The following 8 films that contain molybdenum were calculated with PBEsol+SOC in GPAW, and the table reports their density of states near the Fermi level and work function. Structural relaxation was carried out beforehand with PBE, and the resulting structures were used without further change.

| crystal | crystal structure | film | DOS within 0.2 eV of the Fermi level (states/eV per atom) | work function (eV) |
|---|---|---|---|---|
| Al2Mo3Ge4(001) | – | 12 Å, Al at the surface | 0.77 | 3.55 |
| MoSiGe(110) | I4mm | 4.6 Å | 0.78 | 4.37 |
| Mo3Si2Ge4(001) | – | 12 Å, Si at the surface | 0.54 | 4.46 |
| MoGe2(001) | – | 12 Å, Ge at the surface | 0.67 | 4.47 |
| NbWMo(010) | – | 9 Å, Mo at the surface | 0.86 | 4.62 |
| TaNb2W2Mo(010) | – | 9 Å, Ta at the surface | 0.86 | 4.77 |
| Mo3Ge4As2(001) | – | 12 Å, As at the surface | 0.78 | 4.78 |
| RuMo(0001) | – | 9 Å, Mo at the surface | 0.91 | 5.04 |

The work functions range from 3.55 eV for Al2Mo3Ge4(001) to 5.04 eV for RuMo(0001). Taken as a whole, the entries with a larger work function also show a higher density of states near the Fermi level in most cases. A case that does not fit is the comparison of Mo3Si2Ge4(001) (work function 4.46 eV, density of states near the Fermi level 0.54 states/eV per atom) with Al2Mo3Ge4(001) (work function 3.55 eV, density of states near the Fermi level 0.77 states/eV per atom), where the larger work function is accompanied by a lower density of states near the Fermi level. A mean work function of 4.33 eV is found for the 5 crystals that contain germanium, against 4.81 eV for all other entries.